The gap between filled and empty levels and maximum atomic spin moment shown here were calculated for 8 point defects in crystals that contain potassium with VASP 6.6.1 at the PBE level.

| crystal | crystal structure | defect | gap between filled and empty levels (eV) | max. spin moment of an atom (μB) |
|---|---|---|---|---|
| K2MnPI | Ima2 | P-on-Mn antisite, cell of 30 atoms | 0.437 | 4.18 |
| CsKTeCl6 | F-43m | Cl vacancy, cell of 35 atoms | 0.598 | 0.36 |
| K2AgBi | Cmcm | 25% Ge | 0.111 | 0.23 |
| KSbP2S7 | C2 | P vacancy, cell of 32 atoms | 0.320 | 0.19 |
| K4Li2AsP | Amm2 | Li vacancy, −3% biaxial strain in the (001) plane, cell of 31 atoms | 0.000 | 0.18 |
| KBiS2 | R-3m | Bi vacancy, cell of 27 atoms | 0.000 | 0.13 |
| K2NaCl3 | P-3m1 | Na vacancy, −1.2% biaxial strain in the (0001) plane, cell of 23 atoms | 0.000 | 0.11 |
| KH3F4 | R-3c | K vacancy, cell of 31 atoms | 0.000 | 0.08 |

Most crystals with a larger maximum atomic spin moment also have a larger gap between filled and empty levels, with some exceptions. The P-on-Mn antisite in K2MnPI and the Cl vacancy in CsKTeCl6 go against this. The P-on-Mn antisite in K2MnPI has the larger maximum atomic spin moment (4.18 μB against 0.36 μB), yet its gap between filled and empty levels, 0.437 eV, is smaller than that of the Cl vacancy in CsKTeCl6, 0.598 eV. A mean maximum atomic spin moment of 1.52 μB holds for the 3 crystals that contain phosphorus. The rest average 0.18 μB.